**Films that contain sodium: ionisation energy, electron affinity and band gap**

These are calculated values, not measured ones: ionisation energy, electron affinity and band gap for 13 films that contain sodium, computed with PBEsol using GPAW. The crystal structures were relaxed with r2SCAN beforehand, and these calculations use those geometries.

```
crystal,crystal structure,film,ionisation energy (eV),electron affinity (eV),band gap (eV)
Na2Se(110),antifluorite,4.8 Å,4.393,2.23,2.163
Na3Sb(0001),P6_3/mmc,14.3 Å,2.838,2.29,0.549
NaTaN2(11-20),R-3m,9.3 Å,3.869,2.39,1.477
NaI(110),rock salt,11.3 Å,5.617,2.53,3.086
NaLuSeS(110),I4_1md,11.9 Å,4.936,2.86,2.080
NaYS2(11-20),R-3m,5.9 Å,4.542,2.99,1.557
NaNO2(100),Imm2,7.1 Å,5.512,3.12,2.390
NaReO4(101),I4_1/a,9.8 Å,7.103,3.36,3.748
NaSnP(11-20),P6_3mc,9.8 Å,3.761,3.58,0.178
NaInSe2(11-20),R-3m,7.9 Å,5.434,3.67,1.768
Na3BiO4(010),P2/c,13.4 Å,4.718,3.73,0.987
NaMoO3F(010),P2_1/m,3.7 Å,7.925,4.33,3.590
NaBiF6(001),Fm-3m,13.0 Å,9.627,6.83,2.801
```

NaSnP(11-20) sits at the low end with a band gap of 0.178 eV, and NaReO4(101) at the high end with 3.748 eV. There is a tendency for the band gap to be larger where the ionisation energy is higher. The trend breaks for NaInSe2(11-20) and Na2Se(110). Although NaInSe2(11-20) has the higher ionisation energy of the two (5.434 eV and 4.393 eV), its band gap is smaller, at 1.768 eV against 2.163 eV.